### Calculated density, bulk modulus and formation energy across crystals that contain nitrogen

Listed below are 7 crystals that contain nitrogen, each with its density, bulk modulus and formation energy as calculated with PET-MAD-S 1.6 in UPET.

\begin{tabular}{lrrrr}
\hline
crystal & structure & density (g/cm³) & bulk modulus (GPa) & formation energy (eV/atom) \\
\hline
Al2GaAs2N & P3m1 & 4.3 & 89.87 & -0.414 \\
YIn2N3 & Cmcm & 6.4 & 138.74 & -0.648 \\
Y4AlN5 & R-3m & 5.6 & 162.68 & -1.763 \\
AlGa4InN6 & Cm & 5.9 & 183.94 & -0.708 \\
Ti3MoN2 & Imm2 & 6.0 & 205.67 & -1.250 \\
Nb3V2CN4 & Amm2 & 7.4 & 266.05 & -1.139 \\
HfW2MoN4 & P-3m1 & 13.9 & 312.41 & -0.623 \\
\hline
\end{tabular}

Across the table, the bulk modulus is highest for HfW2MoN4 (312.41 GPa) and lowest for Al2GaAs2N (89.87 GPa). In general, a higher bulk modulus goes together with a higher density, though not in every case. For AlGa4InN6, the bulk modulus of 183.94 GPa exceeds the 138.74 GPa of YIn2N3, yet its density is lower, 5.9 g/cm³ against 6.4 g/cm³, contrary to the trend. For the 3 crystals that contain aluminium, the bulk modulus averages 145.50 GPa, whereas the other crystals average 230.72 GPa. Whether every one of these crystals can be made is not something these calculations reveal, and some exist only on paper.